### Computed volume per atom and density of crystals of space group Aea2

The values below were calculated, not measured. They cover volume per atom and density for 8 crystals of space group Aea2 and were obtained with PET-OMAD-S in UPET 0.3.1. The mean atomic mass was derived from the formula alone.

| crystal | volume per atom (Å³) | density (g/cm³) | mean atomic mass (u) |
|---|---|---|---|
| Si2CN4 | 13.38 | 2.203 | 17.74 |
| WSb2O6 | 13.50 | 7.152 | 58.15 |
| WBi2O6 | 13.76 | 9.354 | 77.53 |
| WSb2S6 | 22.94 | 4.984 | 68.86 |
| Ag2AuPd2 | 17.57 | 11.824 | 125.11 |
| WSb2Se6 | 26.24 | 6.337 | 100.13 |
| In2Ag2Au | 20.57 | 10.373 | 128.47 |
| AuSn2Sb2 | 25.37 | 8.874 | 135.58 |

The volume per atom ranged from 13.38 Å³ for Si2CN4 to 26.24 Å³ for WSb2Se6. In most pairs of crystals, the one with the higher mean atomic mass also had the larger volume per atom. Ag2AuPd2 and WSb2S6 did not fit the tendency. Ag2AuPd2 had the higher mean atomic mass, 125.11 u against 68.86 u, and still the smaller volume per atom, 17.57 Å³ against 22.94 Å³. The 4 crystals that contain antimony had a mean volume per atom of 22.01 Å³, the others one of 16.32 Å³.